We computed band gap and volume per atom with r2SCAN in the unnamed plane-wave code for 8 crystals of space group C2/c that contain selenium, and the table gives the results. The mean atomic mass column is not a result of the calculations but follows from the formula.

| crystal | band gap (eV) | mean atomic mass (u) | volume per atom (Å³) |
|---|---|---|---|
| BaSe2 | 1.1 | 98.42 | 33.723 |
| Pb3TeSe2 | 0.8 | 151.19 | 31.256 |
| Sn3TeSe2 | 0.0 | 106.95 | 28.911 |
| KFeSe2 | 1.1 | 63.22 | 28.118 |
| Ta2Se5 | 0.2 | 108.11 | 24.782 |
| NaMgAlSe3 | 1.9 | 51.87 | 24.491 |
| Ge3TeSe2 | 0.2 | 83.91 | 23.859 |
| MgH2SeO5 | 4.6 | 20.59 | 10.738 |

The band gap runs from 0.0 eV for Sn3TeSe2 up to 4.6 eV for MgH2SeO5. On the whole, a crystal with a higher mean atomic mass usually has a smaller band gap. The tendency does not hold for Pb3TeSe2 and Sn3TeSe2. The mean atomic mass is 151.19 u for Pb3TeSe2 and 106.95 u for Sn3TeSe2, while the band gap is 0.8 eV and 0.0 eV respectively, so the band gap of Pb3TeSe2 is larger.